For 14 crystals of space group Cm, the effective hole mass, effective electron mass and band gap were calculated with LAK using VASP, and the results are collected in the table below. The crystal structures used in these calculations had previously been relaxed with PBE. Unlike the other columns, the mean atomic mass is not calculated but is determined by the formula alone.

| crystal | hole mass (mₑ) | electron mass (mₑ) | band gap (eV) | mean atomic mass (u) |
|---|---|---|---|---|
| Al4In4P7N | 0.345 | 0.212 | 0.52 | 49.9 |
| AlGaIn3As5 | 0.128 | 0.055 | 0.78 | 81.6 |
| MgZn6CdO8 | 0.681 | 0.214 | 1.41 | 41.1 |
| Al2InSbAs2 | 0.198 | 0.103 | 1.43 | 73.4 |
| SrCaSnPbO6 | 1.691 | 0.408 | 1.45 | 55.0 |
| HfGeSn2N4 | 0.580 | 0.519 | 1.66 | 68.1 |
| AlGaInN3 | 0.632 | 0.199 | 1.90 | 42.3 |
| MgZn2O3 | 0.856 | 0.267 | 2.08 | 33.8 |
| ScAl2GaIn2N6 | 0.768 | 0.251 | 2.23 | 40.2 |
| ScAlInN3 | 0.769 | 0.268 | 2.41 | 38.1 |
| Al2GaInO6 | 2.901 | 0.320 | 3.36 | 33.5 |
| Al3InO6 | 5.046 | 0.382 | 3.42 | 29.2 |
| ScAlGa2O6 | 2.453 | 0.368 | 3.59 | 30.7 |
| Sc3InO6 | 2.721 | 0.634 | 4.25 | 34.6 |

Among these crystals, the effective electron mass is largest for Sc3InO6 (0.634 mₑ) and smallest for AlGaIn3As5 (0.055 mₑ). On the whole, the effective hole mass is larger where the effective electron mass is larger. HfGeSn2N4 departs from this tendency: its effective electron mass is larger than that of MgZn2O3 (0.519 mₑ against 0.267 mₑ), yet its effective hole mass is smaller (0.580 mₑ against 0.856 mₑ). Another case of this kind concerns SrCaSnPbO6 and Al2GaInO6. Of the two, SrCaSnPbO6 has the larger effective electron mass, 0.408 mₑ as opposed to 0.320 mₑ, whereas its effective hole mass is smaller: 1.691 mₑ against 2.901 mₑ for Al2GaInO6. Averaged over the 9 crystals that contain aluminium, the effective electron mass is 0.240 mₑ. For the others, the mean is 0.408 mₑ.